Calculations with PBEsol in GPAW 26.7.0 were performed for 15 zinc-doped crystals that contain aluminium, and the resulting substitution energy and density of states near the Fermi level are collected in the table below.

| crystal | crystal structure | defect | substitution energy (eV) | DOS within 0.4 eV of the Fermi level (states/eV per atom) |
|---|---|---|---|---|
| TiNbAl2Ru4 | P4/mmm | Zn-doped, cell of 32 atoms | 1.676 | 0.67 |
| AlB2 | P6/mmm | Zn-doped, cell of 24 atoms | 0.790 | 0.13 |
| Nb3Al | Pm-3n | Zn-doped, cell of 32 atoms | 0.756 | 1.26 |
| Al2Cu | antifluorite | Zn-doped, cell of 24 atoms | 0.654 | 0.27 |
| TiNbAl10 | P312 | Zn-doped, cell of 36 atoms | 0.512 | 0.63 |
| NbAl5 | R-3c | Zn-doped, cell of 36 atoms | 0.499 | 0.33 |
| NbAl12 | Im-3 | Zn-doped, cell of 26 atoms | 0.362 | 0.49 |
| AlMoB | Cmcm | Zn-doped, cell of 30 atoms | 0.358 | 0.22 |
| Li2AlGa2Ge | Cm | Zn-doped, cell of 24 atoms | 0.340 | 0.30 |
| Ti3Al8Mo | Imm2 | Zn-doped, cell of 24 atoms | 0.146 | 0.57 |
| AlAg | Pm | Zn-doped, cell of 32 atoms | 0.071 | 0.29 |
| Al7Ga | Cmmm | Zn-doped, cell of 32 atoms | 0.063 | 0.40 |
| MgAl3 | Cmmm | Zn-doped, cell of 32 atoms | 0.062 | 0.36 |
| Ta3Al5 | P4/mmm | Zn-doped, cell of 32 atoms | 0.039 | 0.41 |
| SrAl4 | I4/mmm | Zn-doped, cell of 25 atoms | -0.113 | 0.28 |

Zn-doped Nb3Al is found to have the highest density of states near the Fermi level in the table (1.26 states/eV per atom), while Zn-doped AlB2 has the lowest (0.13 states/eV per atom). In this set of crystals, the substitution energy shows no clear dependence on the density of states near the Fermi level. For the 5 crystals that contain niobium, the mean density of states near the Fermi level is 0.68 states/eV per atom. For the remaining crystals it is 0.32 states/eV per atom.

The energies listed apply to neutral defects, where atoms are exchanged with the pure elements.